The table below gives the distance to the site's neighbours and change in volume per atom of 13 point defects in crystals that contain tantalum, calculated with PBE+D3(BJ) in VASP 6.6.1.

| crystal | crystal structure | defect | mean distance to neighbours (Å) | change in volume (%) |
|---|---|---|---|---|
| TaNbW2S8 | Pmm2 | Bi-doped, cell of 24 atoms | 2.664 | 5.4 |
| TaS2 | CdI2 type | 11.1% Bi | 2.659 | 4.9 |
| TaNbSeS3 | P3m1 | Bi-doped, cell of 24 atoms | 2.703 | 4.8 |
| TaW3Se8 | Pmm2 | 12.5% Bi | 2.997 | 4.0 |
| Ta2W2TeSe7 | Cm | I-doped, cell of 24 atoms | 2.775 | 1.8 |
| TaWSe2S2 | P-6m2 | Sc-doped, cell of 24 atoms | 2.614 | 1.5 |
| TaMoSe2S2 | P-6m2 | 11.1% Sb | 2.691 | 0.8 |
| TaNbSe2S2 | P3m1 | Cl-doped, cell of 24 atoms | 2.585 | 0.6 |
| TaSnSe2S2 | P3m1 | 25% Cl | 2.621 | -0.2 |
| Ta2W2Te3Se5 | P3m1 | As-doped, cell of 36 atoms | 2.588 | -0.2 |
| TaMoSe4 | P-6m2 | P-doped, cell of 24 atoms | 2.437 | -0.7 |
| TaMoTeSe3 | P3m1 | V-doped, cell of 24 atoms | 2.537 | -1.0 |
| TaBiS4 | P-6m2 | Ge-doped, cell of 24 atoms | 2.448 | -2.4 |

As a rule, the crystals with a larger distance to the site's neighbours also have a larger change in volume per atom, though the rule is not strict. The tendency does not hold everywhere. Take TaW3Se8 with 12.5% Bi and Bi-doped TaNbW2S8: TaW3Se8 with 12.5% Bi has the larger distance to the site's neighbours, 2.997 Å against 2.664 Å, but its change in volume per atom of 4.0 % is smaller than the 5.4 % of Bi-doped TaNbW2S8. Of all the crystals listed, TaW3Se8 with 12.5% Bi has the largest distance to the site's neighbours (2.997 Å) and P-doped TaMoSe4 the smallest (2.437 Å).